## Crystals that contain lithium: Poisson's ratio and volume per atom

Values for Poisson's ratio and volume per atom of 7 crystals that contain lithium come from AM05 calculations run in Quantum ESPRESSO.

| crystal | Poisson's ratio | volume per atom (Å³) |
|---|---|---|
| CaLiP (P-62m) | 0.175 | 19.0 |
| LiYRhSb (F-43m) | 0.273 | 17.7 |
| LiScRhSb (F-43m) | 0.274 | 16.1 |
| Li2AlPd (F-43m) | 0.303 | 13.8 |
| LiPt (CsCl type) | 0.303 | 12.3 |
| Li2AlPt (F-43m) | 0.304 | 13.5 |
| LiAg (CsCl type) | 0.371 | 15.1 |

The volume per atom ranges from 12.3 Å³ for LiPt to 19.0 Å³ for CaLiP. A higher Poisson's ratio usually goes with a smaller volume per atom. One exception is LiAg. Its Poisson's ratio is higher than that of LiPt (0.371 vs 0.303), but its volume per atom is larger (15.1 Å³ vs 12.3 Å³).